This table collects 9 crystals that contain titanium together with their minimum direct gap and effective hole mass. The values come from calculations with PBEsol+U, run in Quantum ESPRESSO. The crystal structures themselves come from an earlier relaxation with PBE, a separate method. The mean atomic mass only depends on which atoms are in the formula, so it is not part of the calculated results.

\begin{tabular}{lrrr}
\hline
crystal & minimum direct gap (eV) & mean atomic mass (u) & hole mass (mₑ) \\
\hline
TiSiO4 (I4\_1md) & 1.98 & 23.3 & 1.59 \\
TiSiO4 (Cmmm) & 1.35 & 23.3 & 1.79 \\
HfTiPb2O6 (P4mm) & 2.75 & 73.7 & 0.55 \\
TiSnPb2O6 (Imm2) & 2.43 & 67.7 & 0.70 \\
TiGeO3 (Amm2) & 2.60 & 33.7 & 0.75 \\
ZrTiPb2O6 (P4mm) & 2.80 & 64.9 & 0.56 \\
HfTiPb2O6 (Imm2) & 2.85 & 73.7 & 0.55 \\
ZrTiPb2O6 (Imm2) & 2.86 & 64.9 & 0.54 \\
Ba2SrTi3O9 (P4mm) & 2.63 & 43.3 & 1.25 \\
\hline
\end{tabular}

- The minimum direct gap runs from 1.35 eV for TiSiO4 (Cmmm) up to 2.86 eV for ZrTiPb2O6 (Imm2).
- As a general tendency, the effective hole mass is smaller where the minimum direct gap is larger.
- The trend is not followed by Ba2SrTi3O9 and TiSnPb2O6. The minimum direct gap of Ba2SrTi3O9 is larger (2.63 eV, against 2.43 eV for TiSnPb2O6), while the effective hole mass of Ba2SrTi3O9, at 1.25 mₑ, is larger than the 0.70 mₑ of TiSnPb2O6.
- The 5 crystals that contain lead have a mean minimum direct gap of 2.74 eV. For the others, the mean is 2.14 eV.

Calculations of this kind say nothing about whether each of these crystals can be made, and some of them exist only on paper.